## Calculated substitution energy and change in volume per atom for lithium-doped crystals

We use UPET 0.3.1 to calculate, with PET-OMat-S, the substitution energy and change in volume per atom of 14 lithium-doped crystals. The table collects the results.

```
crystal    crystal structure                      defect  substitution energy (eV)  change in volume (%)
NaCu2            cubic Laves  Li-doped, cell of 24 atoms                       0.0                  1.57
SrTiO3                I4/mcm  Li-doped, cell of 40 atoms                       9.1                  1.16
MgZn4Se4S                R3m  Li-doped, cell of 30 atoms                      -0.4                  0.83
Al2Cu                 I4/mcm  Li-doped, cell of 24 atoms                       0.4                  0.35
WSi2                  I4/mmm  Li-doped, cell of 27 atoms                       1.1                  0.10
AlRu               CsCl type  Li-doped, cell of 32 atoms                       2.3                 -0.32
Mg3Sc2Ru              P4/mmm  Li-doped, cell of 54 atoms                      -0.1                 -0.34
MgZnO2                  Pmmm  Li-doped, cell of 48 atoms                       1.7                 -0.38
LaMgGa                 P-62m  Li-doped, cell of 27 atoms                       0.2                 -0.45
Mg4ZnCdO6              P-3m1  Li-doped, cell of 48 atoms                      -0.7                 -0.51
Ta3Nb                  Fm-3m  Li-doped, cell of 32 atoms                       1.4                 -0.53
MgS                NiAs type  Li-doped, cell of 36 atoms                       0.3                 -0.59
Pd                       fcc  Li-doped, cell of 27 atoms                      -1.2                 -0.71
Sn                   diamond  Li-doped, cell of 32 atoms                       0.6                 -1.57
```

Li-doped SrTiO3 has the highest substitution energy in the table, 9.1 eV, and Li-doped Pd has the lowest substitution energy, -1.2 eV. Across the table, the change in volume per atom and the substitution energy vary without a clear pattern between them. If we take the 3 crystals that contain oxygen, their substitution energy averages 3.4 eV. The rest average 0.4 eV.

We treat the defects as neutral and take the pure elements as the source and sink of exchanged atoms.